Using VASP at the PBEsol level, we calculated the change in volume per atom and density of states near the Fermi level of 14 point defects in crystals that contain gold. The table summarizes the results.

```
crystal,crystal structure,defect,change in volume (%),DOS within 0.4 eV of the Fermi level (states/eV per atom)
Au4Pt,R-3m,"Pb-doped, cell of 35 atoms",1.7,0.360
Ni4CuAuSn2,R-3m,25% Fe,1.0,0.734
In2Au2BiSb,P-4m2,25% Sn,0.7,0.416
Li2CdAu,Heusler,"In-doped, cell of 32 atoms",0.6,0.287
In2Au,antifluorite,25% Ag,0.5,0.329
Ti3Au,Pm-3n,25% Ag,0.4,1.118
Cs4Au7Sn2,R-3m,"Ag-doped, cell of 26 atoms",0.3,0.257
AgAuSb,P4/nmm,"Zn-doped, cell of 24 atoms",-0.1,0.299
Nb3Au,Pm-3n,"Pt-doped, cell of 32 atoms",-0.3,1.137
ZnAu5Pt6,P-6m2,20% Ag,-0.3,0.504
AgAuPt2,P2/m,12.5% Ga,-0.5,0.515
GaAu,Pnma,12.5% Si,-0.5,0.255
HfAu2,I4/mmm,"Al-doped, cell of 27 atoms",-0.7,0.366
Ti2AuPd,Pmm2,25% Ga,-1.1,1.078
```

With 1.137 states/eV per atom, Pt-doped Nb3Au shows the highest density of states near the Fermi level. GaAu with 12.5% Si shows the lowest, with 0.255 states/eV per atom. The change in volume per atom and the density of states near the Fermi level show no clear relation in this table.